Films with (11-20) faces that contain antimony: surface energy, ionisation energy and band gap

Using Quantum ESPRESSO at the PBEsol level, we calculated the surface energy, ionisation energy and band gap of 10 films with (11-20) faces that contain antimony. The values are listed below.

| crystal | crystal structure | film | surface energy (J/m²) | ionisation energy (eV) | band gap (eV) |
|---|---|---|---|---|---|
| KSbO3(11-20) | R-3 | 10.8 Å | 0.7 | 6.4 | 2.4 |
| Al2Ga2SbAs3(11-20) | R3m | 10.2 Å | 0.7 | 4.9 | 0.5 |
| AlGa2SbAs2(11-20) | P3m1 | 8.3 Å | 0.6 | 4.9 | 0.8 |
| Al4GaSb3P2(11-20) | R3m | 8.3 Å | 0.6 | 5.0 | 0.8 |
| AlSb(11-20) | wurtzite | 10.9 Å | 0.6 | 5.0 | 1.1 |
| GaInSbAs(11-20) | R3m | 8.6 Å | 0.5 | 4.7 | 0.8 |
| Ga4InSb5(11-20) | R3m | 8.8 Å | 0.5 | 4.6 | 0.5 |
| AlIn2Sb2P(11-20) | P3m1 | 8.7 Å | 0.3 | 4.9 | 0.8 |
| GaInSbN(11-20) | P3m1 | 7.7 Å | 0.2 | 4.6 | 0.2 |
| GeSb2Se4(11-20) | R-3m | 7.7 Å | 0.1 | 4.8 | 0.6 |

On the whole, the band gap is larger where the ionisation energy is higher. Compare Al2Ga2SbAs3(11-20) with GaInSbAs(11-20): Al2Ga2SbAs3(11-20) has the higher ionisation energy (4.9 eV against 4.7 eV) but the smaller band gap (0.5 eV against 0.8 eV). Of the crystals in the table, 6 contain gallium. Their mean ionisation energy is 4.8 eV, whereas that of the rest is 5.3 eV.